Here we report the mean nearest-neighbour distance and surface energy for 13 films with (111) faces, all calculated with MEAM using LAMMPS 22 Jul 2025.

| crystal | crystal structure | film | mean nearest-neighbour distance (Å) | surface energy (J/m²) |
|---|---|---|---|---|
| Pd(111) | fcc | 9.1 Å | 2.7364 | 1.43 |
| TiNi3(111) | Cu3Au type | 4.1 Å | 2.5118 | 2.11 |
| W(111) | bcc | 10.1 Å | 2.6284 | 4.01 |
| Co(111) | Fd-3m | 5.6 Å | 2.3393 | 1.85 |
| Ti(111) | fcc | 19.0 Å | 2.9219 | 2.05 |
| Rh(111) | fcc | 8.8 Å | 2.6870 | 2.60 |
| V(111) | bcc | 16.2 Å | 2.5408 | 2.72 |
| Ag(111) | fcc | 16.8 Å | 2.8552 | 0.83 |
| Fe3Pd(111) | Cu3Au type | 6.4 Å | 2.5835 | 1.98 |
| Al(111) | fcc | 16.2 Å | 2.8600 | 0.63 |
| Ir(111) | fcc | 11.1 Å | 2.7153 | 2.84 |
| Cu(111) | fcc | 8.4 Å | 2.5099 | 1.17 |
| Mo(111) | bcc | 6.3 Å | 2.6915 | 3.00 |

The mean nearest-neighbour distance ranges from 2.3393 Å for Co(111) to 2.9219 Å for Ti(111). We see no clear link between the surface energy and the mean nearest-neighbour distance across this table.